Results for crystals that contain copper: density, volume per atom and formation energy

Below are calculated values of density, volume per atom and formation energy for 14 crystals that contain copper. All calculations used revTPSS in VASP. These calculations do not show whether all of these crystals can be made. Some exist only on paper.

| crystal | structure | density (g/cm³) | volume per atom (Å³) | formation energy (eV/atom) |
|---|---|---|---|---|
| Cu3P | ReO3 type | 4.5 | 20.32 | 0.508 |
| MnCu3 | Cu3Au type | 8.5 | 11.98 | 0.117 |
| CuSe | wurtzite | 5.9 | 19.90 | 0.019 |
| NiCu3 | I4/mmm | 9.4 | 10.99 | 0.016 |
| CuSe | zinc blende | 5.9 | 20.06 | 0.009 |
| CuSe | P6_3/mmc | 6.0 | 19.71 | 0.005 |
| AlNiCu2 | P2/m | 7.6 | 11.59 | -0.239 |
| AlCu2Pt | P2/m | 11.2 | 12.98 | -0.409 |
| SrZnCuGe2 | I-4m2 | 6.6 | 18.28 | -0.412 |
| SrCuAuGe2 | I-4m2 | 8.5 | 19.18 | -0.445 |
| NbCu3S4 | P-43m | 4.2 | 20.51 | -0.493 |
| VCu3S4 | P-43m | 4.0 | 19.34 | -0.504 |
| TaCu3S4 | P-43m | 5.0 | 20.59 | -0.517 |
| CdCuSnO3 | Pmm2 | 5.3 | 17.78 | -0.803 |

Sorting by density shows a tendency: a higher density is usually paired with a smaller volume per atom. One exception is CuSe (zinc blende) against VCu3S4: CuSe (zinc blende) has the higher density (5.9 g/cm³ against 4.0 g/cm³), yet its volume per atom is larger (20.06 Å³ against 19.34 Å³). Although the atoms of CuSe (zinc blende) take up more room than those of VCu3S4, CuSe (zinc blende) has the higher density. Its mean atomic mass is 71 u, against 46 u for VCu3S4. Since density is mean atomic mass divided by volume per atom, this mass difference accounts for the result.